**Calculated band gaps for crystals that contain lithium**

The table lists band gaps for 7 crystals that contain lithium, calculated at the HSE06 level with VASP. Before these calculations, all structures had been relaxed with PBE. Unlike the other columns, the mean atomic mass follows directly from the formula.

```
crystal      structure  mean atomic mass (u)  band gap (eV)
Li2TaNbS6       Pmc2_1                  48.0           1.44
Li2NbVO6           R-3                  25.4           2.38
Ba2NaLiH6        Fm-3m                  31.1           3.02
Li3SbO4         Pmn2_1                  25.8           4.38
Li2MgI4          P-42m                  78.0           4.66
LiNbO3             R-3                  29.6           5.46
Na2Li4CdCl8     I4/mmm                  31.3           5.62
```

The band gaps span 1.44 eV (Li2TaNbS6) to 5.62 eV (Na2Li4CdCl8). Sorting by mean atomic mass does not bring the band gaps into any clear order. With mean atomic masses of 25.4 u and 25.8 u, Li2NbVO6 and Li3SbO4 are almost alike in mean atomic mass, yet their band gaps differ clearly: 2.38 eV against 4.38 eV.